Table of outward shift of the neighbours, maximum shift of a host atom and defect formation energy for germanium vacancies

Below you find the outward shift of the neighbours, maximum shift of a host atom and defect formation energy of 19 germanium vacancies. None of these values were measured. They were calculated with PET-OMat-S in UPET.

```
crystal      crystal structure                                                defect  mean outward shift of neighbours (Å)  max. shift of a host atom (Å)  defect formation energy (eV)
HfGeO4                  I4_1/a                          Ge vacancy, cell of 23 atoms                                  0.16                           0.17                        10.443
Si2Ge3SnN8                Imm2            Ge vacancy (6-fold site), cell of 27 atoms                                  0.15                           0.19                         7.013
Si5Ge                     Imm2                          Ge vacancy, cell of 29 atoms                                 −0.31                           0.54                         3.544
SiGe                      P3m1  Ge vacancy (next to 1 Ge and 3 Si), cell of 31 atoms                                 −0.15                           0.49                         3.132
SiGe5                     Imm2  Ge vacancy (next to 2 Ge and 2 Si), cell of 29 atoms                                 −0.31                           0.38                         2.953
Si6Ge7Sn                   R3m            Ge vacancy (site 7 of 7), cell of 41 atoms                                 −0.63                           2.07                         2.781
Ti3Co3SiGe2                P-6  Ge vacancy (next to 6 Co and 3 Ti), cell of 26 atoms                                 −0.22                           0.57                         2.456
NiPdGe                  P4/nmm                          Ge vacancy, cell of 23 atoms                                 −0.04                           0.07                         2.445
SiGe15                    P3m1           Ge vacancy (site 3 of 15), cell of 47 atoms                                 −0.31                           0.46                         2.443
Si3Ge7                     R3m            Ge vacancy (site 1 of 7), cell of 29 atoms                                 −0.61                           2.21                         2.325
BaAlGe                   P-6m2                          Ge vacancy, cell of 23 atoms                                 −0.09                           0.09                         2.252
Mo3Ge                    Pm-3n                          Ge vacancy, cell of 31 atoms                                 −0.04                           0.04                         2.194
GeAsSe                       –     Ge vacancy (site 1 of 2), sheet, cell of 23 atoms                                 −0.58                           1.01                         2.087
SiGe6Sn5                  P31m            Ge vacancy (site 3 of 3), cell of 35 atoms                                 −0.29                           0.50                         2.014
Si3GeC2                 Cmc2_1                          Ge vacancy, cell of 23 atoms                                 −0.22                           0.38                         1.140
Si7Ge2C5                    Cm            Ge vacancy (site 1 of 2), cell of 27 atoms                                 −0.27                           0.38                         0.912
Si2GeSnC2                 P3m1                          Ge vacancy, cell of 23 atoms                                 −0.35                           0.44                         0.867
PdPt3Si3Ge                  Pm                          Ge vacancy, cell of 31 atoms                                 −0.04                           0.11                         0.863
Si3Ge3SnC                 Pmm2  Ge vacancy (next to 2 Si and 2 Sn), cell of 31 atoms                                 −0.40                           1.48                         0.176
```

A pattern appears when we sort by maximum shift of a host atom. As the maximum shift of a host atom becomes larger, the outward shift of the neighbours mostly becomes smaller. Some crystals may break the pattern. The trend has exceptions, and the Ge vacancy in Ti3Co3SiGe2 and the Ge vacancy in Si2GeSnC2 are one example. The Ge vacancy in Ti3Co3SiGe2 has a larger maximum shift of a host atom than the Ge vacancy in Si2GeSnC2 (0.57 Å versus 0.44 Å). Still, the outward shift of the neighbours of the Ge vacancy in Ti3Co3SiGe2 is larger (−0.22 Å versus −0.35 Å). Which crystal has the largest outward shift of the neighbours? The answer is the Ge vacancy in HfGeO4, with 0.16 Å. The smallest outward shift of the neighbours is found for the Ge vacancy in Si6Ge7Sn, with −0.63 Å.

The defect energies are for atoms exchanged with the pure elements. All of the defects are neutral.